For 14 crystals of four elements I give here the band gaps. The values come from my own calculations with PBE0, run in VASP. The structures used here had been relaxed beforehand with PBE+D3(BJ), not with the method of the calculations themselves. Mean atomic masses are taken from the formula of each crystal. They are not calculated results.

```
crystal,structure,band gap (eV),mean atomic mass (u)
Al8Te2Se3S3,P3m1,1.738,50.26
Cu2WSe2S2,Fmm2,2.646,76.14
GaBPN,P-6m2,1.289,31.38
Bi4Se3SI4,Pm,2.746,134.37
GaH4NF4,I4/mcm,8.232,16.38
InH4NF4,I4/mcm,6.755,20.89
Hf2TiSe3S3,P3m1,1.467,81.99
AlH4NF4,I4/mcm,9.607,12.10
TiSn3Se6S2,P3m1,1.522,78.50
SbI3ClF7,P1,3.557,55.91
ScH4NF4,I4/mcm,8.892,13.90
Ga3InSe3S,P3m1,2.339,74.12
InBi3Se3S3,R3m,1.569,107.49
GaTlTeSe,P3m1,0.376,120.17
```

Where one crystal has a higher mean atomic mass than another, its band gap is usually smaller. Compare Bi4Se3SI4 and GaBPN. Although the mean atomic mass of Bi4Se3SI4 (134.37 u) is higher than that of GaBPN (31.38 u), the band gap of Bi4Se3SI4 (2.746 eV) is larger than that of GaBPN (1.289 eV). The 4 crystals that contain hydrogen have a mean band gap of 8.371 eV. The others average 1.925 eV. The largest band gap in the table belongs to AlH4NF4 (9.607 eV), the smallest to GaTlTeSe (0.376 eV).